**Computed density of states near the Fermi level and distance to the site's neighbours for point defects in crystals that contain copper**

The table lists the calculated density of states near the Fermi level and distance to the site's neighbours of 12 point defects in crystals that contain copper. All values were obtained with HSE06 in the unnamed plane-wave code.

| crystal | crystal structure | defect | DOS within 0.4 eV of the Fermi level (states/eV per atom) | mean distance to neighbours (Å) |
|---|---|---|---|---|
| NiCuPd4Sn2 | Pmmm | Zn-doped, cell of 32 atoms | 0.34 | 2.77 |
| Cu3SbS4 | I-42m | 12.5% N | 0.33 | 1.98 |
| MgCu2O3 | Pmmn | 16.7% F | 0.26 | 2.29 |
| CuAu | P4/mmm | Zn-doped, cell of 32 atoms | 0.24 | 2.78 |
| Cu3Pd | Cu3Au type | 3.7% Au | 0.24 | 2.69 |
| Cu | fcc | 6.25% Be | 0.23 | 2.52 |
| Cu3AsSe4 | I-42m | Cl-doped, cell of 32 atoms | 0.23 | 2.55 |
| Cu3Pt | Cu3Au type | Au-doped, cell of 32 atoms | 0.23 | 2.65 |
| Cu2GeSe3 | Imm2 | P-doped, cell of 30 atoms | 0.12 | 2.24 |
| CuAsS | Pnma | Br-doped, cell of 24 atoms | 0.11 | 2.63 |
| Cu2GeS3 | Imm2 | P-doped, cell of 30 atoms | 0.10 | 2.24 |
| Cu3AsS4 | I-42m | I-doped, cell of 32 atoms | 0.08 | 2.70 |

The density of states near the Fermi level does not follow the distance to the site's neighbours in any clear way for these crystals. Of the crystals listed, Zn-doped NiCuPd4Sn2 has the highest density of states near the Fermi level (0.34 states/eV per atom) and I-doped Cu3AsS4 the lowest density of states near the Fermi level (0.08 states/eV per atom). Averaged over the 3 crystals that contain arsenic, the density of states near the Fermi level is 0.14 states/eV per atom. For the other crystals, the average is 0.23 states/eV per atom.